**Results for crystals of two elements: Fermi velocity and mean nearest-neighbour distance**

Calculated values of Fermi velocity and mean nearest-neighbour distance are given below for 9 crystals of two elements. All calculations were performed with PBEsol in GPAW 26.7.0.

```
crystal   structure  mean Fermi velocity (×10⁵ m/s)  mean nearest-neighbour distance (Å)
Zn3W     Cu3Au type                           5.859                                2.690
NiSi2     CdI2 type                           9.638                                2.348
Si3C           R-3m                           6.851                                2.081
Mn2Al        I4/mmm                           2.264                                2.400
AgW            Cmme                           5.649                                2.704
CaS3           Pmm2                          13.446                                2.463
ZnTe      rock salt                           6.748                                2.825
TaNb3         Fm-3m                           5.378                                2.834
VC        rock salt                           4.747                                2.065
```

In these data, the Fermi velocity gives no clear indication of the mean nearest-neighbour distance. A similar Fermi velocity, 6.851 ×10⁵ m/s for Si3C and 6.748 ×10⁵ m/s for ZnTe, is accompanied by a clearly different mean nearest-neighbour distance: 2.081 Å and 2.825 Å respectively.